# Mean nearest-neighbour distance, ionisation energy, electron affinity and surface energy across films that contain silicon

Each row is one of 9 films that contain silicon, with its mean nearest-neighbour distance, ionisation energy, electron affinity and surface energy as calculated with r2SCAN in the unnamed code.

```
crystal         crystal structure    film  mean nearest-neighbour distance (Å)  ionisation energy (eV)  electron affinity (eV)  surface energy (J/m²)
Si3As3N(0001)              P6_3/m   9.6 Å                               2.0410                   5.443                   4.082                    0.1
Cu2SiS3(100)               Cmc2_1   5.4 Å                               2.1562                   5.270                   3.578                    0.3
CdAg2SiS4(100)              I-42m   5.5 Å                               2.2401                   6.157                   3.376                    0.6
SnSiO4(010)                  Cmmm   6.4 Å                               1.8387                   7.840                   5.473                    1.2
Y2Si2O7(110)                 C2/m   5.4 Å                               1.7300                   6.323                   2.025                    1.2
Mg2Si(311)           antifluorite  17.2 Å                               2.6396                   3.838                   3.700                    1.3
ZnSiO3(11-20)                 R-3   9.5 Å                               1.7664                   7.428                   3.835                    1.3
Al2SiGeO7(010)                 Cm  11.8 Å                               1.7059                   7.378                   3.713                    1.9
SiO2(001)                  rutile   9.4 Å                               1.7112                   7.009                   3.651                    2.9
```

Of all the crystals here, Mg2Si(311) gives the largest mean nearest-neighbour distance, 2.6396 Å, and Al2SiGeO7(010) the smallest mean nearest-neighbour distance, 1.7059 Å. Most of the time, the crystal with the larger mean nearest-neighbour distance is the one with the lower ionisation energy. Not every pair fits. With 1.8387 Å, SnSiO4(010) has a larger mean nearest-neighbour distance than SiO2(001) (1.7112 Å), and still its ionisation energy of 7.840 eV is higher than that of SiO2(001), 7.009 eV.